Calculations with LAK in VASP give the volume per atom, minimum direct gap and formation energy of the 11 crystals that contain nitrogen shown in the table. The mean atomic mass follows from the formula alone and is not computed. Calculations of this type do not establish that all of these crystals can be made, and some have never been more than a model.

| crystal | volume per atom (Å³) | mean atomic mass (u) | minimum direct gap (eV) | formation energy (eV/atom) |
|---|---|---|---|---|
| InN (rock salt) | 13.039 | 64 | 1.3 | 0.04 |
| Ga2PN (P-4m2) | 16.007 | 46 | 0.3 | -0.38 |
| Al2In3BN6 (P3m1) | 12.583 | 41 | 1.2 | -0.43 |
| AlIn3N4 (P3m1) | 14.737 | 53 | 0.8 | -0.44 |
| InAlN2 (R-3m) | 10.582 | 42 | 2.4 | -0.49 |
| ScGaInN3 (P3m1) | 11.406 | 45 | 2.4 | -0.70 |
| Ca2HN (P-3m1) | 16.525 | 24 | 2.1 | -0.81 |
| ScAl2B3N6 (P31m) | 9.008 | 18 | 4.3 | -0.95 |
| YAl2GaN4 (Cm) | 12.748 | 34 | 3.4 | -1.19 |
| Al5BN6 (P3m1) | 9.782 | 19 | 4.9 | -1.39 |
| ScAlN2 (Cm) | 10.143 | 25 | 1.3 | -1.59 |

Of all entries, InN has the highest formation energy (0.04 eV/atom) and ScAlN2 the lowest (-1.59 eV/atom). A higher mean atomic mass mostly goes with a higher formation energy in this table.

Compare ScAlN2 and ScAl2B3N6: the mean atomic mass is 25 u for ScAlN2 and 18 u for ScAl2B3N6, so ScAlN2 has the higher mean atomic mass. Its formation energy, however, is lower: -1.59 eV/atom against -0.95 eV/atom. A further exception is ScGaInN3. Its mean atomic mass is higher than that of Al2In3BN6 (45 u against 41 u), yet its formation energy is lower (-0.70 eV/atom against -0.43 eV/atom).